**Density, formation energy, effective hole mass and minimum direct gap for a set of crystals that contain nitrogen**

PBEsol calculations in VASP give the density, formation energy, effective hole mass and minimum direct gap of the 13 crystals that contain nitrogen listed here.

| crystal | density (g/cm³) | formation energy (eV/atom) | hole mass (mₑ) | minimum direct gap (eV) |
|---|---|---|---|---|
| InBN2 (R-3m) | 7.2 | 0.7133 | 0.468 | 0.69 |
| Ga5In3N8 (Pm) | 6.5 | -0.3717 | 0.263 | 0.76 |
| Y2ScInN4 (P2/m) | 6.2 | -1.3916 | 0.396 | 0.71 |
| AlGa2In3N6 (P31m) | 6.2 | -0.3884 | 0.250 | 0.55 |
| Y6ScInN8 (C2/m) | 6.1 | -1.6363 | 0.513 | 0.67 |
| Sc3AlIn2N6 (C2/m) | 5.9 | -1.1508 | 0.682 | 1.31 |
| Sc2AlGa3N6 (P3m1) | 5.8 | -0.9793 | 0.685 | 1.79 |
| ScGa5N6 (Cm) | 5.6 | -0.7780 | 1.240 | 2.16 |
| Sc4InBN6 (Cm) | 4.8 | -1.2163 | 0.639 | 1.52 |
| Sc5InN6 (P-6m2) | 4.4 | -1.6003 | 0.298 | 1.37 |
| Ba2SrSi6N2O12 (P3) | 4.1 | -2.7826 | 1.979 | 4.91 |
| YScAl2N4 (Pm) | 3.9 | -1.4388 | 1.753 | 2.66 |
| Mg4Si3GeN8 (P1) | 3.5 | -1.1671 | 1.553 | 4.03 |

The effective hole mass is largest for Ba2SrSi6N2O12 and smallest for AlGa2In3N6, at 1.979 mₑ and 0.250 mₑ. The minimum direct gap mostly rises with the effective hole mass: a larger effective hole mass tends to mean a larger minimum direct gap. Y6ScInN8 and Ga5In3N8 run against this: Y6ScInN8 has the larger effective hole mass (0.513 mₑ against 0.263 mₑ), yet its minimum direct gap is smaller (0.67 eV against 0.76 eV). Averaged over the 8 crystals that contain indium, the effective hole mass is 0.439 mₑ, against 1.442 mₑ for the others. Calculations of this kind do not show whether all these crystals can be made. Some exist only on paper.